**Calculated densities of states near the Fermi level of crystals of two elements**

Calculations with BLYP in VASP give the densities of states near the Fermi level listed below for 8 crystals of two elements. The structures entering these calculations were taken from an earlier relaxation with PBEsol. The mean atomic mass is given by the formula of each crystal and does not come from the calculations.

```
crystal,structure,DOS within 0.2 eV of the Fermi level (states/eV per atom),mean atomic mass (u)
Fe2C,Pnnm,0.8,41.2
ZrSi2,Fddd,0.3,49.1
LiCd,Fd-3m,0.3,59.7
Co3Rh,Cu3Au type,1.4,69.9
HfSi2,Fddd,0.3,78.2
HfSi2,Cmcm,0.2,78.2
TaGe2,P6_222,0.4,108.7
Ge5Pb3,Cm,0.4,123.1
```

The density of states near the Fermi level is highest for Co3Rh, at 1.4 states/eV per atom, and lowest for HfSi2 (Cmcm), at 0.2 states/eV per atom. Knowing the mean atomic mass of a crystal in this table gives no clear indication of its density of states near the Fermi level. Averaged over the 3 crystals that contain silicon, the density of states near the Fermi level is 0.3 states/eV per atom. For the remaining crystals the mean is 0.7 states/eV per atom.